Computed Young's modulus, mean nearest-neighbour distance and elastic constant C33 for a set of crystals of space group P-3m1

Listed below are Young's modulus, mean nearest-neighbour distance and elastic constant C33 for 20 crystals of space group P-3m1. None of the values is measured, since all come from PBEsol calculations in VASP.

| crystal | Young's modulus (GPa) | mean nearest-neighbour distance (Å) | C33 (GPa) |
|---|---|---|---|
| WMoN2 | 622 | 2.166 | 835.73 |
| Al2GaN3 | 462 | 2.042 | 617.89 |
| ZrSi2N3 | 407 | 1.998 | 462.92 |
| NiRu2 | 372 | 2.590 | 552.14 |
| Sc5InN6 | 349 | 2.243 | 411.87 |
| LuY2N3 | 327 | 2.394 | 356.78 |
| Ba3ZrTi2O9 | 270 | 2.162 | 317.75 |
| Ba3ZrSn2O9 | 238 | 2.241 | 276.10 |
| Lu2SeO2 | 190 | 2.336 | 231.80 |
| Al3Pd2 | 184 | 2.532 | 270.23 |
| LaIn2N3 | 169 | 2.408 | 262.84 |
| Si2Ge | 144 | 2.363 | 179.41 |
| LuYO3 | 141 | 2.225 | 193.50 |
| MgZn2S3 | 130 | 2.525 | 168.04 |
| BaSr2O3 | 127 | 2.609 | 153.92 |
| BaZrP2O8 | 103 | 1.695 | 82.37 |
| Ti3Ni2 | 90 | 2.495 | 181.10 |
| Ca2MgSe3 | 87 | 2.843 | 97.88 |
| Mg3P2 | 78 | 2.579 | 103.88 |
| MgZn2Te3 | 64 | 2.856 | 88.71 |

Where the Young's modulus is higher, the elastic constant C33 is usually higher as well. One exception concerns BaZrP2O8 and Mg3P2. Of the two, BaZrP2O8 has the higher Young's modulus, at 103 GPa compared with 78 GPa. Its elastic constant C33 of 82.37 GPa is nevertheless lower than the 103.88 GPa found for Mg3P2. Averaged over the 6 crystals that contain nitrogen, the Young's modulus is 389 GPa. For the rest of the table the mean is 158 GPa. Across the table, the Young's modulus is highest for WMoN2 and lowest for MgZn2Te3. The two values are 622 GPa and 64 GPa.